You'll find 12 point defects in crystals that contain copper listed below together with their distance to the site's neighbours and change in volume per atom, each calculated with PBEsol using VASP 6.6.1.

```
crystal    crystal structure                      defect  mean distance to neighbours (Å)  change in volume (%)
SrCu2O3                 Cmmm                     5.56% N                           1.8799                  0.12
Co2CuS4               spinel                      25% Si                           2.2786                  2.23
CuI              zinc blende  Se-doped, cell of 32 atoms                           2.3157                 -1.82
Cu2ZnSnS4              I-42m  Mn-doped, cell of 32 atoms                           2.3414                  1.63
ZnCu               CsCl type                    12.5% Li                           2.5159                 -0.47
CuS                 P6_3/mmc                    5.56% Br                           2.5292                  1.43
Cu                       fcc  Pd-doped, cell of 27 atoms                           2.5619                  1.38
NiCu9Pt2              P4/mmm                    11.1% Au                           2.6052                  4.02
RbCu4S3               P4/mmm  Te-doped, cell of 32 atoms                           2.6446                  2.73
Cu3Au                  P-6m2                      25% Pt                           2.6852                 -1.15
Al3Cu                   C2/m   B-doped, cell of 36 atoms                           2.7018                 -0.60
Rb3CuO2               P2_1/c   K-doped, cell of 24 atoms                           2.7872                 -0.77
```

As far as this table goes, knowing the distance to the site's neighbours of a crystal tells you little about its change in volume per atom.